For 16 crystals that contain caesium, the band gaps were calculated with HSE06 using VASP, and the results are given below. The crystal structures had been relaxed with PBE before these calculations. The mean atomic mass was not calculated with the method above. It follows from the chemical formula.

```
crystal            structure  band gap (eV)  mean atomic mass (u)
CsFeTe2                 C2/c            1.5                   111
CsRbHgPdI6            P4/nmm            1.9                   129
Cs2VBiO4                  C2            2.1                    74
CsRbSnBr6              F-43m            2.5                    91
CsKPdBr4                Pmmm            2.7                    85
Cs2ScInI6              Fm-3m            2.9                   119
Cs2BiAsO4                 C2            3.4                    77
CsLi2AuS2               C2/m            3.5                    68
Cs3As5O9                P31m            4.3                    54
Cs2Al2SO3               R-3m            4.7                    50
Cs2ScAgCl6             Fm-3m            4.9                    63
CsReO4              I4_1/amd            5.5                    64
CsCl               CsCl type            6.3                    84
CsCaCl3     cubic perovskite            6.7                    56
Cs2KGaF6               Fm-3m            8.2                    49
CsRbHfF6                P3m1            9.2                    57
```

CsRbHfF6 has the largest band gap in the table, 9.2 eV, and CsFeTe2 has the smallest, 1.5 eV. The band gap and the mean atomic mass tend to move in opposite directions: a larger band gap usually goes with a lower mean atomic mass. The tendency does not hold for CsCl and Cs3As5O9. Although the band gap of CsCl is larger (6.3 eV against 4.3 eV), its mean atomic mass is higher (84 u against 54 u).